### Crystals that contain gold: densities

Below you'll find densities of 9 crystals that contain gold, as calculated with PBEsol in VASP 6.6.1. Unlike the other columns, the mean atomic mass follows from the formula alone.

```
crystal              density (g/cm³)  mean atomic mass (u)
Au3Sb (Pmm2)                    15.5                   178
In3Ag5Au4 (P3m1)                12.9                   139
Eu2AuPt (Heusler)               12.6                   174
Cd2AgAu (Pmm2)                  12.1                   132
AgAu2Sn2 (I4_1/amd)             11.3                   148
AuS (wurtzite)                   8.9                   115
SrAuPdGe2 (I-4m2)                8.8                   107
Ti4ZnAu (C2/m)                   7.8                    76
Cs2CoAuF6 (Fm-3m)                6.6                    64
```

Au3Sb has the highest density here (15.5 g/cm³), and Cs2CoAuF6 the lowest (6.6 g/cm³). In general, a higher mean atomic mass comes with a higher density in this table. Compare Eu2AuPt with In3Ag5Au4: Eu2AuPt has the higher mean atomic mass, 174 u against 139 u, while its density of 12.6 g/cm³ is lower than the 12.9 g/cm³ of In3Ag5Au4.